Calculated volume per atom and density of states near the Fermi level of crystals of two elements

Volume per atom and density of states near the Fermi level, calculated with r2SCAN+D3(BJ) in VASP 6.6.1, for 14 crystals of two elements. Values are below.

| crystal | volume per atom (Å³) | DOS within 0.2 eV of the Fermi level (states/eV per atom) |
|---|---|---|
| NbTe2 (R3m) | 26.789 | 0.93 |
| NbSe2 (R3m) | 21.974 | 0.92 |
| VS2 (CdI2 type) | 16.832 | 0.73 |
| CoO2 (CdI2 type) | 9.557 | 0.67 |
| LaPb3 (Cu3Au type) | 29.544 | 0.63 |
| CuS (Pmmn) | 15.626 | 0.57 |
| WP2 (I4/mmm) | 13.431 | 0.51 |
| TiSe2 (R3m) | 21.996 | 0.51 |
| InTe (rock salt) | 29.621 | 0.46 |
| AlSb (R-3m) | 23.159 | 0.43 |
| Bi3Se4 (R-3m) | 29.076 | 0.38 |
| HgS (P3_121) | 21.048 | 0.29 |
| TiSe2 (P6_3/mmc) | 22.140 | 0.28 |
| WGe2 (I4/mmm) | 14.854 | 0.20 |

InTe has the largest volume per atom in the table, 29.621 Å³. CoO2 has the smallest, 9.557 Å³. Sorting by density of states near the Fermi level says little about volume per atom here.